Table of mean nearest-neighbour distance, surface energy and electron affinity for films that contain tin

Using WC as implemented in SIESTA, the mean nearest-neighbour distance, surface energy and electron affinity of 18 films that contain tin were calculated. The results are shown below.

| crystal | crystal structure | film | mean nearest-neighbour distance (Å) | surface energy (J/m²) | electron affinity (eV) |
|---|---|---|---|---|---|
| SnO2(001) | rutile | 6.4 Å | 2.018 | 1.8 | 6.300 |
| Sr2SnO4(110) | Cmce | 10.4 Å | 2.160 | 1.3 | 2.880 |
| GeSnO4(100) | Cmmm | 9.7 Å | 1.933 | 1.2 | 7.335 |
| MgSnN2(11-20) | P-6m2 | 7.5 Å | 2.126 | 1.1 | 4.504 |
| SnSiO4(010) | Cmmm | 6.4 Å | 1.864 | 1.1 | 6.274 |
| ZnSnF6(10-10) | R-3 | 7.6 Å | 1.956 | 0.8 | 6.236 |
| ZnSnTeC(11-20) | R3m | 7.6 Å | 2.199 | 0.7 | 4.344 |
| Ba2SnO4(001) | I4/mmm | 13.4 Å | 2.261 | 0.6 | 0.927 |
| SnS2(110) | I-42d | 13.6 Å | 2.401 | 0.6 | 5.035 |
| SnPbSeS(11-20) | R3m | 6.3 Å | 2.680 | 0.6 | 3.935 |
| SnS(110) | Pnma | 5.6 Å | 2.556 | 0.5 | 4.161 |
| SnPbTeS(11-20) | R3m | 6.5 Å | 2.761 | 0.5 | 4.051 |
| CdSn2Te3(10-10) | P-3m1 | 3.9 Å | 2.864 | 0.5 | 4.152 |
| Ge4SnTe4S(11-20) | R3m | 6.3 Å | 2.664 | 0.5 | 4.245 |
| Sn2SbCl(11-20) | R-3m | 9.0 Å | 2.863 | 0.4 | 3.962 |
| Cu2SnTe3(010) | Imm2 | 6.4 Å | 2.574 | 0.4 | 4.592 |
| Sn2Sb2Se5(010) | Cm | 11.8 Å | 2.715 | 0.2 | 3.981 |
| GeSnTe2(110) | P4/mmm | 12.2 Å | 2.885 | 0.2 | 3.868 |

The mean nearest-neighbour distance ranges from 1.864 Å for SnSiO4(010) to 2.885 Å for GeSnTe2(110). Crystals with a higher surface energy mostly have a smaller mean nearest-neighbour distance. For SnO2(001) (surface energy 1.8 J/m², mean nearest-neighbour distance 2.018 Å) and SnSiO4(010) (surface energy 1.1 J/m², mean nearest-neighbour distance 1.864 Å), the tendency fails: the higher surface energy belongs to SnO2(001), yet its mean nearest-neighbour distance is larger.